Calculations with rev-vdW-DF2, performed in VASP 6.6.1, provide the minimum direct gap and mean nearest-neighbour distance of the 14 crystals that contain lead tabulated below.

| crystal | minimum direct gap (eV) | mean nearest-neighbour distance (Å) |
|---|---|---|
| Pb3SeO6 (P2_1/m) | 2.24 | 1.97 |
| GePbO2 (Cmc2_1) | 1.78 | 2.00 |
| LaNbPb2O6 (Pmm2) | 2.01 | 2.09 |
| SnPbF4 (C222_1) | 3.28 | 2.24 |
| PbO (Cmce) | 1.82 | 2.25 |
| SnPbO2 (Pmma) | 0.57 | 2.26 |
| BePbSeS (P6_3mc) | 1.58 | 2.38 |
| TiPbCl6 (R3) | 1.99 | 2.42 |
| ZnPbS2 (R3m) | 1.58 | 2.47 |
| Ge3PbS4 (Pm) | 1.20 | 2.48 |
| MgPbS2 (Cm) | 1.27 | 2.55 |
| Ag2PbPI (P3m1) | 0.69 | 2.68 |
| ZrPbBr6 (P312) | 2.58 | 2.69 |
| SnPbBr4 (P2/m) | 2.06 | 3.02 |

Knowledge of the mean nearest-neighbour distance of a crystal in this table gives little indication of its minimum direct gap. The crystals PbO and SnPbO2 have nearly the same mean nearest-neighbour distance (2.25 Å and 2.26 Å) but clearly different values of minimum direct gap (1.82 eV and 0.57 eV).